We calculated the density and minimum optical phonon frequency of 10 crystals of space group Amm2 with rigid-ion Morse in LAMMPS. The table gives the values.

| crystal | density (g/cm³) | min. optical phonon at Γ (cm⁻¹) |
|---|---|---|
| Zr3GeO8 | 6.07 | -178.7 |
| SrCaZr2O6 | 4.73 | -70.0 |
| ZnSnO3 | 4.65 | -56.9 |
| MgZr4ZnO10 | 4.63 | -51.7 |
| SrCaSn2O6 | 5.80 | -30.0 |
| MgCo3O4 | 4.39 | 58.8 |
| MgZnSn4O10 | 5.81 | 60.5 |
| Sr2ZrSnO6 | 5.73 | 81.1 |
| MgTiGeO5 | 4.17 | 103.6 |
| BaSiO3 | 5.30 | 139.3 |

The highest minimum optical phonon frequency in the table was found for BaSiO3 (139.3 cm⁻¹), the lowest minimum optical phonon frequency for Zr3GeO8 (-178.7 cm⁻¹). The values did not reveal any clear link between the minimum optical phonon frequency and the density. The 4 crystals that contain zirconium had a mean minimum optical phonon frequency of -54.8 cm⁻¹, against 45.9 cm⁻¹ for the remaining crystals.

In the table of phonon frequencies, negative values were used to mark imaginary frequencies. Any structure with such a value was taken to be unstable in the form given. We did not determine whether every crystal in the list can be made. Some of them exist only on paper, and calculations of this kind do not decide the question.